Below are elastic constant C13, mean nearest-neighbour distance and elastic constant C44 for 13 crystals that contain aluminium. They come from calculations with MACE-MPA-0, carried out in MACE 0.3.16. The mean atomic mass is fixed by the formula and is not an output of the calculations.

```
crystal     structure  C13 (GPa)  mean nearest-neighbour distance (Å)  mean atomic mass (u)  C44 (GPa)
Al2In3Sb4P        R3m         28                                 2.66                    92      17.71
AlInBiP           R3m         37                                 2.53                    95      16.67
La2Al8Mo       P4/mmm         44                                 2.87                    54      59.71
AlIn2SbAs2      I-4m2         45                                 2.63                    88      32.36
Al2GaCu2         P3m1         55                                 2.47                    50      35.91
AlGa4N5           R3m         57                                 1.94                    38      85.51
Sc3AlO6            R3        104                                 1.99                    26      90.75
AlB3As2N2        P3m1        112                                 1.76                    30      46.31
Sc2AlGaN4        P3m1        115                                 1.99                    30      52.63
LuAl2BiO6      P4/mmm        124                                 2.01                    53     128.94
AlNiRuMo         P4mm        160                                 2.56                    71     103.09
NbAlCo2        P4/mmm        164                                 2.53                    59      87.46
TiAlIr2        P4/mmm        218                                 2.67                   115      92.78
```

The highest elastic constant C13 in the table belongs to TiAlIr2 (218 GPa), the lowest to Al2In3Sb4P (28 GPa). Broadly, a higher elastic constant C44 comes with a higher elastic constant C13 in this table, although the pattern is not strict. For La2Al8Mo and Al2GaCu2 the order is different: La2Al8Mo has the higher elastic constant C44 (59.71 GPa versus 35.91 GPa), while its elastic constant C13 (44 GPa) is lower than that of Al2GaCu2 (55 GPa). AlGa4N5 and AlB3As2N2 form another exception: AlGa4N5 has the higher elastic constant C44 (85.51 GPa against 46.31 GPa), yet its elastic constant C13, 57 GPa, is lower than the 112 GPa of AlB3As2N2.